# Debye temperature and elastic constant C44 for crystals of space group R3m

Included here are 16 crystals of space group R3m, each with its Debye temperature and elastic constant C44. The calculations were carried out in SevenNet at the SevenNet-l3i5 level.

| crystal | elastic Debye temperature (K) | C44 (GPa) |
|---|---|---|
| WMoC | 353.31 | 79.9 |
| In2SbP | 204.28 | 17.1 |
| HgGeSnO | 147.90 | 13.5 |
| SiSn2Pb | 149.74 | 11.2 |
| VMoC | 429.69 | 56.3 |
| ZnCdO2 | 281.04 | 19.6 |
| In7As3P4 | 258.91 | 24.7 |
| TiVSiC | 548.78 | 71.0 |
| CdGeAsP | 212.86 | 14.8 |
| InCdSbSe | 161.97 | 11.9 |
| TaMoSiC | 370.92 | 83.8 |
| CaZrNi2Sb2 | 276.89 | 40.0 |
| AlNiAg | 265.56 | 34.8 |
| AlTlSeS | 214.28 | 17.3 |
| TiTaSiC | 402.59 | 78.5 |
| Zn2Cd3Te5 | 167.29 | 12.4 |

At 83.8 GPa, the elastic constant C44 of TaMoSiC is the highest in the table, whereas that of SiSn2Pb, at 11.2 GPa, is the lowest. There is a broad tendency for a higher Debye temperature to go with a higher elastic constant C44.

One counter-example is VMoC, whose Debye temperature of 429.69 K is higher than the 353.31 K of WMoC. Even so, its elastic constant C44 is lower, at 56.3 GPa compared with 79.9 GPa. The 5 crystals that contain carbon have a mean elastic constant C44 of 73.9 GPa. For the remaining entries the mean is 19.8 GPa.